Table of minimum direct gaps for crystals that contain molybdenum

For 17 crystals that contain molybdenum we computed the minimum direct gaps with LDA (VWN) in FLEUR MaX-R8.1, and the results are collected in the table. We did not relax the structures with the same method. They had been relaxed with r2SCAN+D3(BJ) before these calculations. The mean atomic mass in the table is not a result of the calculations but follows directly from the formula.

```
crystal            minimum direct gap (eV)  mean atomic mass (u)
WMoTe2Se2 (P3m1)                      1.12                115.49
WMoTe2Se2 (P-6m2)                     0.43                115.49
MoTe4Br (P-1)                         0.76                114.38
MoTeSe (P-6m2)                        0.57                100.84
WMoSe4 (Pmmn)                         1.16                 99.28
WMoSe2S2 (Pm)                         1.45                 83.64
WMoSe2S2 (Cm)                         1.32                 83.64
Mo2TeSeS2 (P3m1)                      1.19                 77.10
MoSeS (P-3m1)                         0.76                 68.99
MoSeS (P6_3mc)                        1.52                 68.99
WMo3Se2S6 (Imm2)                      1.11                 68.50
WMoS4 (P-6m2)                         1.49                 68.01
Mo2SeS3 (P2_1/m)                      1.37                 61.18
Mo2SeS3 (C2/m)                        1.45                 61.18
Mo2SeS3 (P-3m1)                       0.95                 61.18
MoS2 (P6_3/mmc)                       1.63                 53.36
MoS2 (R3m)                            1.70                 53.36
```

If you compare two crystals from the table, the one with the higher mean atomic mass usually has the smaller minimum direct gap. The tendency does not hold for WMoSe2S2 (Pm) and Mo2SeS3 (P-3m1). The mean atomic mass of WMoSe2S2 (Pm) is higher, 83.64 u compared with 61.18 u, but its minimum direct gap, 1.45 eV, is larger than that of Mo2SeS3 (P-3m1), 0.95 eV.